Here we compare 15 films that contain aluminium by their ionisation energy, band gap and electron affinity. The values are not measured but calculated, with HSE06@PBE in GPAW. The calculations use structures that had previously been relaxed with PBEsol.

```
crystal           crystal structure                    film  ionisation energy (eV)  band gap (eV)  electron affinity (eV)
Al3In2AsP4(100)                Imm2                   6.0 Å                     5.9            1.1                     4.7
NaLiAl2Se4(010)              C222_1                   9.6 Å                     5.0            2.0                     3.0
Al3Ga2InAs6(010)                 Cm                   6.1 Å                     5.6            0.8                     4.7
AlAgO2(11-20)              P6_3/mmc                   4.3 Å                     6.3            2.9                     3.4
LiAlS2(11-20)                  P3m1                  11.3 Å                     6.8            3.5                     3.3
AlGaSbP(11-20)                    –  8 Å, Sb at the surface                     4.5            0.7                     3.8
AlInP2(11-20)                   R3m                   4.0 Å                     6.2            2.7                     3.4
Al2GaInO6(10-10)              P-3m1                  11.0 Å                     7.2            3.3                     3.9
AlBBiAs(11-20)                  R3m                   7.9 Å                     4.9            1.0                     3.9
Y2AlInN4(11-20)                P3m1                   3.6 Å                     4.5            2.4                     2.1
YAlO3(11-20)                   R-3c                   5.3 Å                     7.6            5.7                     2.0
AlIn2P3(010)                   Imm2                   6.1 Å                     5.7            1.2                     4.4
AlGa2As2P(100)                I-4m2                   5.9 Å                     5.6            0.9                     4.8
Al2AsP(11-20)                   R3m                  13.8 Å                     5.9            1.6                     4.3
Al2GaInN4(010)                   Cm                   4.8 Å                     6.1            2.2                     3.9
```

No crystal in the table exceeds YAlO3(11-20) in band gap, which reaches 5.7 eV there, and none falls below AlGaSbP(11-20), at 0.7 eV. By and large, band gap and ionisation energy rise together in this table, with a larger band gap usually meaning a higher ionisation energy.

Compare Y2AlInN4(11-20) with Al3In2AsP4(100). The band gap of Y2AlInN4(11-20) is 2.4 eV, that of Al3In2AsP4(100) 1.1 eV, and yet the ionisation energy of Y2AlInN4(11-20) (4.5 eV) is lower than that of Al3In2AsP4(100) (5.9 eV). Dividing the table into the 3 crystals that contain oxygen and those that do not gives mean band gap values of 4.0 eV and 1.7 eV respectively.